**Point defects in crystals that contain oxygen: maximum gap near the Fermi level and maximum atomic spin moment**

Below are the maximum gap near the Fermi level and maximum atomic spin moment of 20 point defects in crystals that contain oxygen. They were calculated, not measured. The method was HSEsol, and the program was VASP. Structures were not relaxed in this step. They had been relaxed beforehand with PBEsol.

| crystal | crystal structure | defect | max. gap near the Fermi level (eV) | max. spin moment of an atom (μB) |
|---|---|---|---|---|
| Ba2LaSbO6 | R-3 | Mg-doped, cell of 40 atoms | 4.75 | 0.072 |
| ZrHf3O8 | Amm2 | La-doped, cell of 24 atoms | 4.27 | 0.520 |
| Mg5ZnO6 | Cmmm | Mg vacancy (site 1 of 3), cell of 23 atoms | 4.19 | 0.304 |
| TiO2 | P3_121 | Cl-doped, cell of 27 atoms | 4.15 | 0.574 |
| MgO | rock salt | P-doped, cell of 32 atoms | 3.89 | 0.326 |
| ZrTi2Pb3O9 | Pmm2 | Cu-doped, cell of 30 atoms | 3.39 | 0.653 |
| Zr3HfO8 | Pmm2 | Nb-doped, cell of 24 atoms | 3.37 | 0.770 |
| HfTi3O8 | Amm2 | 12.5% F | 3.11 | 0.450 |
| SnSiO4 | Cmmm | Sn vacancy, cell of 23 atoms | 2.90 | 0.279 |
| Mg2TiO4 | spinel | 12.5% Cl | 2.85 | 0.564 |
| AlGaIn2O6 | Cm | Cd-doped, cell of 30 atoms | 2.49 | 0.337 |
| TaNbO5 | Pmc2_1 | Mo-doped, cell of 28 atoms | 2.29 | 0.730 |
| Th2CeO6 | Immm | Th vacancy, cell of 35 atoms | 2.15 | 0.513 |
| GeO2 | P4_2/mnm | Fe-doped, cell of 24 atoms | 1.80 | 1.890 |
| TiGeN2O | Cm | 8.33% C | 1.60 | 0.346 |
| MgZnO2 | P3m1 | 12.5% Cu | 1.56 | 0.617 |
| ZrHf2TiO8 | Pm | Hf vacancy (site 1 of 2), cell of 23 atoms | 1.32 | 0.808 |
| AlGaCu2O4 | P-3m1 | Al vacancy, cell of 31 atoms | 1.29 | 0.264 |
| In3BiO6 | R3 | In vacancy (site 1 of 3), cell of 29 atoms | 0.60 | 0.142 |
| CdSnO3 | C2/m | 16.7% N | 0.38 | 0.643 |

The maximum gap near the Fermi level ranges from 0.38 eV for CdSnO3 with 16.7% N to 4.75 eV for Mg-doped Ba2LaSbO6. The maximum gap near the Fermi level and the maximum atomic spin moment show no clear relation in this table.